For 16 crystals that contain cadmium, the band gap and volume per atom were calculated with BEEF-vdW, using VASP. The results are given in the following table.

```
crystal	structure	band gap (eV)	volume per atom (Å³)
Cd2Pb2Te3Se	P3m1	1.095	41.19
ZnCd5Te6	P3m1	0.510	36.09
CdCu2SnTe4	Aem2	0.000	32.33
ZnCd5Se6	P3m1	0.503	29.46
CdPbP2	I-42d	0.000	28.43
CdS	P4_2/mnm	1.268	28.01
MgCdPb2P4	I-4	0.000	27.87
MgCd5S6	Cm	1.428	25.99
CdGeP2	I-42d	0.621	23.43
Zr5CdPb3	P6_3/mcm	0.000	23.28
CdSiP2	I-42d	1.579	21.84
MgCdSi2P4	I-4	1.709	21.47
CdHgO2	Pmmn	0.000	14.69
CdCN2	R-3m	2.335	13.99
CdO	rock salt	0.000	13.92
Hf3CdN4	Pm-3m	0.000	12.15
```

No clear connection between the band gap and the volume per atom is apparent in these data. The largest volume per atom in the table is that of Cd2Pb2Te3Se, at 41.19 Å³, and the smallest is that of Hf3CdN4, at 12.15 Å³.